Crystals of space group R-3m that contain copper and their calculated density, elastic constant C44 and elastic constant C12

Listed below are the density, elastic constant C44 and elastic constant C12 of 14 crystals of space group R-3m that contain copper. The numbers come from calculations with MACE-MPA-0 as the method and MACE 0.3.16 as the code.

```
crystal,density (g/cm³),C44 (GPa),C12 (GPa)
TaCu,13.3,43.9,136
Ni4CuAgSn2,9.5,28.2,112
Co3Cu3Sn2,9.3,33.1,106
In2Ni3Cu3,9.0,24.8,103
CoCu,8.9,61.9,149
CoCu3,8.9,45.1,108
NiCu4,8.8,45.8,105
CaLu2ZrCu4,7.7,32.0,52
LuCuO2,7.7,21.4,72
Al3Cu4,5.8,37.8,89
AlInCu2O4,5.6,25.4,82
Sc4CuAg3O8,5.1,11.0,66
GaCuS2,4.2,7.8,39
Al4Cu,3.7,31.6,67
```

The highest elastic constant C44 in this set belongs to CoCu (61.9 GPa) and the lowest to GaCuS2 (7.8 GPa). Crystals with a higher elastic constant C44 tend to have a higher elastic constant C12 as well. The tendency does not hold for CaLu2ZrCu4 compared with In2Ni3Cu3. With 32.0 GPa its elastic constant C44 is higher than the 24.8 GPa of In2Ni3Cu3, while its elastic constant C12 of 52 GPa is lower than 103 GPa. A mean elastic constant C44 of 46.7 GPa is found for the 3 crystals that contain cobalt, compared with 28.2 GPa for all others. Whether each of these crystals can actually be made is not something these calculations answer. Some of them exist only on paper.